For 11 crystals of two elements, the product of resistivity and mean free path, Fermi velocity and Drude plasma energy listed here were calculated with PBEsol, using VASP 6.6.1. The structures used here had been relaxed beforehand with PBE. Unlike the other columns, the mean atomic mass comes from the formula, not from the calculations.

```
crystal           mean atomic mass (u)  resistivity × mean free path (×10⁻¹⁶ Ω m²)  mean Fermi velocity (×10⁵ m/s)  Drude plasma energy (eV)
ZnCu (CsCl type)                 64.46                                        7.23                            12.8                       9.6
NbMo (CsCl type)                 94.43                                        6.45                             8.3                       8.2
NbIr (P4/mmm)                   142.56                                        5.92                             6.1                       7.7
NbRh (P4/mmm)                    97.91                                        5.81                             5.9                       7.5
Pt2Si (I4/mmm)                  139.41                                       11.28                            10.4                       7.0
CuPd (CsCl type)                 84.98                                        9.37                             3.6                       5.7
ScCu (CsCl type)                 54.25                                        9.88                             4.8                       5.1
YCu (CsCl type)                  76.23                                       11.69                             5.8                       5.0
HfH2 (I4/mmm)                    60.17                                       18.96                             4.7                       3.9
ZrH2 (I4/mmm)                    31.08                                       19.54                             4.2                       3.6
TiH2 (I4/mmm)                    16.63                                       15.09                             2.2                       3.0
```

Of the crystals listed, ZnCu has the highest Drude plasma energy, 9.6 eV, and TiH2 the lowest, 3.0 eV. Broadly, the product of resistivity and mean free path and the Drude plasma energy move in opposite directions, with some exceptions. An exception appears with ZnCu and NbRh. Although ZnCu has the larger product of resistivity and mean free path (7.23 ×10⁻¹⁶ Ω m² against 5.81 ×10⁻¹⁶ Ω m²), its Drude plasma energy of 9.6 eV is higher than the 7.5 eV of NbRh. Splitting the table, the 3 crystals that contain hydrogen average 3.5 eV in Drude plasma energy, and the rest 7.0 eV.